For 8 crystals of space group Imm2, the table gives the density and minimum direct gap as calculated with rVV10 in the unnamed code.

```
crystal	density (g/cm³)	minimum direct gap (eV)
WMo3Te6Se2	7.61	0.7
W3MoSe8	8.28	1.2
WMo3Te4Se4	7.47	0.9
WMo3S8	5.43	1.4
W2TeSe3	8.89	0.9
WMo3Te8	7.77	0.9
AlGa2B2N5	4.70	3.0
AgNO2	4.68	1.6
```

The density ranges from 4.68 g/cm³ for AgNO2 to 8.89 g/cm³ for W2TeSe3. Density and minimum direct gap mostly run opposite: a higher density usually comes with a smaller minimum direct gap. Compare W3MoSe8 and WMo3Te6Se2: the density of W3MoSe8 is higher (8.28 g/cm³ against 7.61 g/cm³), but its minimum direct gap is larger (1.2 eV against 0.7 eV).